## The volume per atom, formation energy and minimum optical phonon frequency of crystals of space group R3

We calculate the volume per atom, formation energy and minimum optical phonon frequency of 11 crystals of space group R3 with SevenNet-0 in SevenNet, and the following table reports the results. The mean atomic mass does not come from the calculations. It follows directly from the formula.

```
crystal        mean atomic mass (u)  volume per atom (Å³)  formation energy (eV/atom)  min. optical phonon at Γ (cm⁻¹)
Al3BiO6                          39                  10.2                      −2.472                            118.1
Ga5InAs6                         76                  24.7                      −0.319                             59.1
LiNb2HO6                         29                  10.1                      −2.127                          −1617.8
Al6AsP5                          33                  21.3                      −0.621                            102.4
NaNb2HO6                         31                  12.4                      −2.080                          −1548.6
GaIn2BiSe6                       98                  26.9                      −0.385                             26.2
LiGaSn2O6                        41                  11.4                      −1.753                            132.5
Li2TaNbSe6                       76                  22.7                      −0.772                             50.0
Na2TaNbSe6                       79                  25.8                      −0.729                             33.1
K2Li2Ta3NbO12                    46                  12.8                      −2.616                             27.3
Zn2SiSnO6                        37                  10.2                      −1.785                            104.1
```

In this table the minimum optical phonon frequency and the volume per atom show no clear relation. Negative entries in the phonon table stand for imaginary frequencies. Wherever one appears, the structure is unstable in the form given.